The maximum atomic spin moment, gap between filled and empty levels and change in volume per atom of point defects in crystals that contain chlorine

Calculations with the unnamed code at the r2SCAN+D3(BJ)-ATM level furnish the maximum atomic spin moment, gap between filled and empty levels and change in volume per atom of the 6 point defects in crystals that contain chlorine collected in the following table.

```
crystal,crystal structure,defect,max. spin moment of an atom (μB),gap between filled and empty levels (eV),change in volume (%)
LaClO,P4/nmm,"S-doped, cell of 48 atoms",0.7,0.87,0.179
LiCl,rock salt,"Zn-doped, cell of 54 atoms",0.4,0.80,1.756
K2PtCl4,P4/mmm,"Sb-doped, cell of 28 atoms",0.3,1.16,1.971
CaClF,P6_3/mmc,"La-doped, cell of 24 atoms",0.3,0.00,2.184
KClO3,P2_1/m,"Se-doped, cell of 40 atoms",0.2,1.27,1.075
AcCl3,P6_3/m,25% Sr,0.1,0.00,-0.508
```

One looks in vain here for a systematic link between the change in volume per atom and the maximum atomic spin moment. The change in volume per atom ranges from -0.508 % for AcCl3 with 25% Sr to 2.184 % for La-doped CaClF.